Crystals of space group C2 that contain sulfur: volume per atom and band gap

What follows is a table of 9 crystals of space group C2 that contain sulfur. The volume per atom and band gap in it were calculated at the PBEsol level with Quantum ESPRESSO 7.5.

| crystal | volume per atom (Å³) | band gap (eV) |
|---|---|---|
| K2Hg3Pb2S8 | 28.35 | 0.797 |
| Sc2Cu2SeS3 | 20.94 | 1.094 |
| K2Hg3Ge2S8 | 25.76 | 1.438 |
| K2Hg3Sn2S8 | 27.48 | 1.268 |
| Mg4Hg2Te4SeS | 30.74 | 0.930 |
| Li6HS2Br | 17.07 | 3.046 |
| K2Hg3Si2S8 | 25.04 | 1.569 |
| SiS2 | 25.64 | 2.177 |
| AlInHgTe2S2 | 28.49 | 0.714 |

Looking down the columns, crystals with a larger band gap usually show a smaller volume per atom. Compare K2Hg3Ge2S8 with Sc2Cu2SeS3. Although K2Hg3Ge2S8 has the larger band gap, 1.438 eV against 1.094 eV, its volume per atom of 25.76 Å³ is larger than that of Sc2Cu2SeS3, 20.94 Å³. If you sort by volume per atom, Mg4Hg2Te4SeS comes out on top with 30.74 Å³ and Li6HS2Br at the bottom with 17.07 Å³.